## Point defects in crystals that contain iridium: defect formation energy and maximum shift of a host atom

This table summarizes calculated values of defect formation energy and maximum shift of a host atom for 21 point defects in crystals that contain iridium. Each value comes from PET-OMAD-S, as implemented in UPET.

```
crystal     crystal structure                                                                              defect  defect formation energy (eV)  max. shift of a host atom (Å)
Ir                        fcc                                                   Ir interstitial, cell of 28 atoms                          12.0                           0.38
HfIr3              Cu3Au type                                                        Hf vacancy, cell of 31 atoms                           6.1                           0.07
IrO2                 P4_2/mnm                                                    O interstitial, cell of 25 atoms                           4.6                           0.70
ZrTaIr2Si2             Pmn2_1                   Zr-on-Si antisite (next to 4 Ir, 2 Ta and 3 Zr), cell of 24 atoms                           3.7                           0.16
Ir2RuWO8                 Cmmm                                                    C interstitial, cell of 25 atoms                           3.1                           0.93
Al6Pt3Ir                 P3m1                                          Pt vacancy (site 1 of 3), cell of 29 atoms                           3.1                           0.07
CuIr2S4                spinel                                                    C interstitial, cell of 29 atoms                           3.0                           1.36
Ni3IrSi4                   Pm                                                 Si-on-Ir antisite, cell of 32 atoms                           2.4                           0.12
Ti3IrSi4                   Pm                                          Ti vacancy (site 1 of 3), cell of 31 atoms                           2.2                           0.26
MgIr2Si               Heusler                                                 Si-on-Ir antisite, cell of 32 atoms                           2.2                           0.08
Ir3Te4Se4                 P-1                                   Te-on-Ir antisite (site 1 of 3), cell of 33 atoms                           1.7                           0.55
LiGa2Ir                I4/mmm               Ir vacancy, +1.5% biaxial strain in the (001) plane, cell of 31 atoms                           1.6                           0.06
AlIr                     P3m1  Al vacancy (site 3 of 4), −3% biaxial strain in the (0001) plane, cell of 31 atoms                           1.6                           0.04
Nb3Ir                   Pm-3n                                                 Ir-on-Nb antisite, cell of 32 atoms                           1.5                           0.04
Cu7Ir                  P4/mmm                                          Cu vacancy (site 1 of 4), cell of 31 atoms                           1.4                           0.08
CaIr2             cubic Laves                                                    B interstitial, cell of 25 atoms                           1.3                           0.57
LaIr3Ge2               P6/mmm                                                        Ir vacancy, cell of 35 atoms                           0.9                           0.11
Al9CuAgIr                P4mm                                                    C interstitial, cell of 25 atoms                           0.9                           0.54
La8Pt5Ir                  I-4                                   Ir-on-Pt antisite (site 2 of 2), cell of 28 atoms                           0.7                           0.13
BaIr2B2                I4/mmm                                                    C interstitial, cell of 26 atoms                           0.5                           0.52
TiIr2RuO8                Cmm2                                   Ti-on-Ir antisite (site 2 of 2), cell of 24 atoms                          −6.3                           0.06
```

In terms of defect formation energy, the table spans from the Ti-on-Ir antisite in TiIr2RuO8, at −6.3 eV, up to the Ir interstitial in Ir, at 12.0 eV. Within this table, the maximum shift of a host atom and the defect formation energy show no clear relation to each other. Each defect is treated as neutral, and its energy is defined relative to the pure elements, with which atoms are exchanged.